For 18 crystals of four elements, mean nearest-neighbour distance and band gap were calculated with WC using SIESTA 5.4.2 and are tabulated below.

| crystal | structure | mean nearest-neighbour distance (Å) | band gap (eV) |
|---|---|---|---|
| Ba2LiRuO6 | Fm-3m | 2.107 | 0.00 |
| GaIn4Sb2P3 | R3m | 2.594 | 0.00 |
| Al4B4Sb5As3 | P3m1 | 2.338 | 0.00 |
| Sr3ZrNb2O9 | P-3m1 | 2.186 | 0.00 |
| Al3FeNi3Ag | P4mm | 2.475 | 0.00 |
| ZnCdGeO4 | Imma | 1.984 | 0.48 |
| ZrHf2GeO8 | Pmm2 | 2.015 | 0.95 |
| Cu2HgSnS4 | I-4 | 2.339 | 0.00 |
| CsRbSCl6 | P4_2/mmc | 2.605 | 2.06 |
| TiSnPb2O6 | R3m | 2.090 | 2.51 |
| Zn3Hg3SeS5 | P3m1 | 2.428 | 0.00 |
| ZnAg2SnS4 | I-42m | 2.409 | 0.16 |
| Ba6AgBiN2 | P-6m2 | 2.876 | 0.00 |
| ZnAlSbTe | R3m | 2.651 | 1.19 |
| Li2TaNbO6 | R-3 | 1.987 | 2.71 |
| Pb4TeSe2S | Pmm2 | 3.030 | 0.19 |
| Ga2InCu3O6 | C2/m | 1.900 | 0.59 |
| Sr2TiVO6 | P4/mmm | 2.080 | 0.00 |

Across the table, mean nearest-neighbour distance and band gap vary without a clear relation. ZnCdGeO4 and Li2TaNbO6 have nearly the same mean nearest-neighbour distance (1.984 Å and 1.987 Å) but a clearly different band gap (0.48 eV and 2.71 eV). Band gaps calculated with WC are usually smaller than measured ones.